Calculations were carried out with SevenNet 0.13.0 at the SevenNet-l3i5 level for 6 point defects in crystals that contain germanium. The substitution energy, change in volume per atom and distance to the site's neighbours obtained are listed below.

\begin{tabular}{lrrrrr}
\hline
crystal & crystal structure & defect & substitution energy (eV) & change in volume (\%) & mean distance to neighbours (Å) \\
\hline
Si3Ge2C & I-4m2 & N-doped, cell of 30 atoms & -0.794 & 1.38 & 2.116 \\
SiGe11 & P3m1 & In-doped, cell of 48 atoms & 0.404 & 1.41 & 2.643 \\
MgGeP2 & I-42d & Au-doped, cell of 40 atoms & 1.308 & -0.89 & 2.471 \\
WSiGe & C2/m & Sb-doped, cell of 36 atoms & 1.449 & 1.41 & 2.777 \\
Ge3N4 & P31c & C-doped, cell of 28 atoms & 2.162 & 1.02 & 1.868 \\
Co8Si7Ge & R3 & Au-doped, cell of 32 atoms & 2.809 & 3.34 & 2.681 \\
\hline
\end{tabular}

Crystals with a larger change in volume per atom tend to have a larger distance to the site's neighbours as well. A departure from this tendency is seen for N-doped Si3Ge2C and Au-doped MgGeP2. Although the change in volume per atom of N-doped Si3Ge2C (1.38 %) is larger than that of Au-doped MgGeP2 (-0.89 %), its distance to the site's neighbours is smaller, at 2.116 Å against 2.471 Å. The energies given are for neutral defects, with atoms taken from or given to the pure elements.